**Crystals that contain oxygen compared by band gap, density and mean nearest-neighbour distance**

What follows is a table of band gap, density and mean nearest-neighbour distance for 11 crystals that contain oxygen, all of it calculated with optB88-vdW in SIESTA 5.4.2. These calculations do not show which of the crystals can be made in practice. Some of them exist only on paper.

```
crystal	structure	band gap (eV)	density (g/cm³)	mean nearest-neighbour distance (Å)
ZnO	P4_2/mmc	0.000	5.48	2.027
SiO2	P6_222	5.699	2.37	1.632
Li2WO4	spinel	4.508	5.63	1.906
HfO2	P2_12_12	3.654	10.61	2.061
MnZnO2	Pmc2_1	0.000	4.92	2.011
HfTiPb2O6	Pmm2	2.499	8.90	2.075
SrZrAl2O6	R32	3.413	5.20	1.976
CaHfTa2O8	P2	4.043	7.83	1.978
Sr2TiTaO6	P4/mmm	0.000	6.50	2.163
Rb2Hf2O5	P4/mmm	1.813	6.76	2.235
Sr3ZrTiRuO9	P3m1	0.000	5.54	2.142
```

On average, the band gap is 0.833 eV for the 3 crystals that contain titanium and 2.891 eV for the rest. Crystals with a larger band gap mostly turn out to have a smaller mean nearest-neighbour distance. The tendency does not hold for HfTiPb2O6 compared with MnZnO2. Although the band gap of HfTiPb2O6 is larger (2.499 eV against 0.000 eV), its mean nearest-neighbour distance, 2.075 Å, is larger than the 2.011 Å of MnZnO2.